For 11 crystals that contain selenium, the mean nearest-neighbour distance, formation energy and band gap were computed at the rSCAN level with VASP. The values are given in the table.

| crystal | structure | mean nearest-neighbour distance (Å) | formation energy (eV/atom) | band gap (eV) |
|---|---|---|---|---|
| GeSe | CsCl type | 2.995 | 0.291 | 0.0 |
| Ge2SeS | P4/mmm | 2.757 | -0.135 | 0.0 |
| Ge4Se3S | Pm-3m | 2.784 | -0.137 | 0.0 |
| GeSb2Se4 | I-4m2 | 2.818 | -0.145 | 0.0 |
| Hg5TeSeS3 | Imm2 | 2.629 | -0.198 | 0.0 |
| Hg3SeS2 | P3m1 | 2.585 | -0.216 | 0.0 |
| Pb4Se3S | Pm-3m | 3.058 | -0.672 | 0.5 |
| Cd3SeS2 | P3m1 | 2.561 | -0.769 | 1.1 |
| Zn3SeS2 | P3m1 | 2.348 | -0.927 | 2.1 |
| Mg2TeSe | Pmn2_1 | 2.628 | -1.246 | 2.5 |
| MgSe | zinc blende | 2.570 | -1.472 | 3.3 |

The data showed a general tendency for the formation energy to be lower where the band gap was larger.